Table of density of states near the Fermi level and outward shift of the neighbours for point defects in crystals that contain gallium

We calculated the density of states near the Fermi level and outward shift of the neighbours of 9 point defects in crystals that contain gallium with PBEsol. The calculations were run in GPAW, and the results are collected in the table below.

| crystal | crystal structure | defect | DOS within 0.4 eV of the Fermi level (states/eV per atom) | mean outward shift of neighbours (Å) |
|---|---|---|---|---|
| Be3Ga | P-6m2 | Ga vacancy, cell of 47 atoms | 0.224 | -0.1 |
| SrAl2Ga2 | Imm2 | Sr-on-Al antisite (5-fold site), cell of 25 atoms | 0.264 | 0.4 |
| Li2GaRh | F-43m | Li vacancy (next to 4 Ga and 4 Li), cell of 31 atoms | 0.330 | -0.1 |
| LuGa3 | Cu3Au type | Ga-on-Lu antisite, cell of 32 atoms | 0.345 | 0.0 |
| GaTe | rock salt | Te-on-Ga antisite, cell of 32 atoms | 0.385 | 0.1 |
| YGa3 | P6_3/mmc | Y vacancy, cell of 23 atoms | 0.392 | -0.2 |
| ScTaGa2Pt2 | Pmc2_1 | Pt vacancy (4-fold site), cell of 23 atoms | 0.578 | -0.6 |
| GaMo2C | P6_3/mmc | Mo-on-Ga antisite, cell of 32 atoms | 0.625 | 0.0 |
| Ti3Be2Ga | P-3m1 | Ga-on-Be antisite, cell of 36 atoms | 0.720 | 0.0 |

The largest outward shift of the neighbours in the table belongs to the Sr-on-Al antisite in SrAl2Ga2 (0.4 Å). The smallest outward shift of the neighbours belongs to the Pt vacancy in ScTaGa2Pt2 (-0.6 Å). The outward shift of the neighbours does not follow the density of states near the Fermi level in any clear way across the crystals listed.